I calculated formation energy, density, volume per atom and minimum direct gap for 14 crystals that contain sulfur with LDA, using SIESTA. The results are collected in the table below.

| crystal | formation energy (eV/atom) | density (g/cm³) | volume per atom (Å³) | minimum direct gap (eV) |
|---|---|---|---|---|
| GeBiSbS4 (R3m) | -0.4442 | 5.61 | 22.50 | 0.2 |
| ScSb3Te5S (R3m) | -0.4183 | 6.16 | 29.10 | 0.4 |
| GePbSeS (Pm) | -0.4517 | 6.66 | 24.35 | 0.4 |
| Ge4SnTe4S (R3m) | -0.1988 | 6.13 | 25.78 | 0.4 |
| InBi3S6 (R3m) | -0.5611 | 6.54 | 23.73 | 0.5 |
| MgPb3S4 (R-3m) | -0.9049 | 6.87 | 23.39 | 0.5 |
| InSbS3 (R3m) | -0.5442 | 4.98 | 22.20 | 0.7 |
| ZrHf2S6 (C2/m) | -1.7887 | 5.69 | 20.76 | 0.7 |
| HgPbSeS (P3m1) | -0.2734 | 6.85 | 31.42 | 0.7 |
| Cd6SeS5 (P3m1) | -0.6811 | 5.15 | 24.57 | 0.8 |
| GaCuS2 (I-42d) | -0.7517 | 4.56 | 17.96 | 1.1 |
| Mo2Se3S (C2/m) | -0.8121 | 6.69 | 19.07 | 1.3 |
| Mg5Se4S (Immm) | -1.4108 | 4.01 | 19.43 | 1.8 |
| HfSO (P2_13) | -2.9445 | 8.61 | 14.57 | 3.4 |

The largest value of density in this set, 8.61 g/cm³, is that of HfSO. The smallest, 4.01 g/cm³, is that of Mg5Se4S. I see no clear relation between the density and the volume per atom in this table. To get the density in g/cm³, I take the mean atomic mass in u, divide it by the volume per atom in Å³ and multiply by 1.6605. With densities of 6.87 g/cm³ and 6.85 g/cm³, MgPb3S4 and HgPbSeS are nearly alike in this respect, but not in volume per atom, which is 23.39 Å³ and 31.42 Å³.